In a series of VASP 6.6.1 calculations with HSE06, the band gaps were determined for 12 crystals that contain selenium, and the table summarizes the outcome. The structures used here were not relaxed in the present calculations but had previously been relaxed with r2SCAN. The mean atomic mass in the table is not a result of the calculations but follows directly from the chemical formula.

```
crystal         structure  band gap (eV)  mean atomic mass (u)
Zn4SeS3              Pmm2           2.98                  54.6
ZnSe          zinc blende           2.43                  72.2
CdHgSn2Se2           Pmma           0.00                 118.1
MgZnCd2Se4           Amm2           2.08                  78.8
Be2TeSe             I-42d           2.97                  56.1
Sn2Pb3Se2S3          C2/m           0.41                 111.3
HfTiSe4            P2_1/m           1.11                  90.4
CdCu2SnTeSe3         Amm2           0.37                  90.3
Ag4TeSe2S3           C2/m           0.00                  81.3
Zr2Sn2SeS7             Cm           1.05                  60.3
ZrZnCu2Se4          I-42m           1.81                  74.9
Y4Sb2Se3            P-43m           0.54                  92.9
```

A general tendency emerges from the data, in that a lower mean atomic mass is usually found in crystals with a larger band gap. Not all crystals follow the trend, as MgZnCd2Se4 and Zr2Sn2SeS7 show. The band gap is larger for MgZnCd2Se4 (2.08 eV versus 1.05 eV), but the mean atomic mass of MgZnCd2Se4, 78.8 u, is higher than that of Zr2Sn2SeS7, 60.3 u. For the 4 crystals that contain zinc, the mean band gap is 2.33 eV, and for all other crystals in the table it is 0.81 eV.